Computed formation energy and lattice parameter a for crystals with the half-Heusler structure

So we have 11 crystals with the half-Heusler structure. For each, the table shows the formation energy and lattice parameter a, calculated with SevenNet-l3i5+D3(BJ). The code was SevenNet 0.13.0.

| crystal | formation energy (eV/atom) | a (Å) |
|---|---|---|
| NbRhPb | −0.011 | 6.24 |
| NbRhSn | −0.475 | 6.16 |
| NbRhGe | −0.497 | 5.94 |
| HfRhBi | −0.632 | 6.37 |
| NbRhSi | −0.657 | 5.84 |
| HfRhP | −0.948 | 5.89 |
| HfRhSb | −0.950 | 6.25 |
| ScPdP | −0.976 | 6.03 |
| ZrPtSn | −1.024 | 6.36 |
| ScPdAs | −1.024 | 6.12 |
| ScPdSb | −1.070 | 6.29 |

Sort by the formation energy and look at the lattice parameter a. It jumps around. No clear relation.